Crystals that contain oxygen and their elastic constant C33, refractive index and elastic constant C13

Here we have 13 crystals that contain oxygen, and for each of them the elastic constant C33, refractive index and elastic constant C13 as calculated with LDA. The calculations were run in VASP.

\begin{tabular}{lrrr}
\hline
crystal & C33 (GPa) & long-wavelength refractive index & C13 (GPa) \\
\hline
ScTaSi2O8 (I-4m2) & 516 & 2.091 & 160.3 \\
Ca2TiSnO6 (P4/mmm) & 361 & 2.229 & 99.3 \\
ScAlO3 (R-3) & 342 & 2.041 & 134.0 \\
Sc2AlGaO6 (P-6m2) & 316 & 2.069 & 156.0 \\
HfGeO4 (I-4m2) & 278 & 2.046 & 150.6 \\
LiTaO2 (P6\_3/mmc) & 271 & 2.780 & 54.5 \\
AlInO3 (R3c) & 264 & 2.033 & 101.8 \\
SrMgO2 (R-3m) & 261 & 1.955 & 74.3 \\
MgSnO3 (R-3) & 245 & 1.951 & 95.4 \\
LuTaO4 (I-4m2) & 215 & 2.120 & 137.2 \\
SrCdO2 (R-3m) & 181 & 2.200 & 90.1 \\
LaLuO3 (P3m1) & 171 & 2.153 & 102.0 \\
CaZnO2 (P3m1) & 134 & 2.043 & 94.3 \\
\hline
\end{tabular}

Of all the crystals listed, LiTaO2 has the highest refractive index (2.780) and MgSnO3 the lowest (1.951). Knowing the elastic constant C33 of a crystal in this table tells us little about its refractive index. The 3 crystals that contain tantalum have a mean refractive index of 2.330, the others one of 2.072.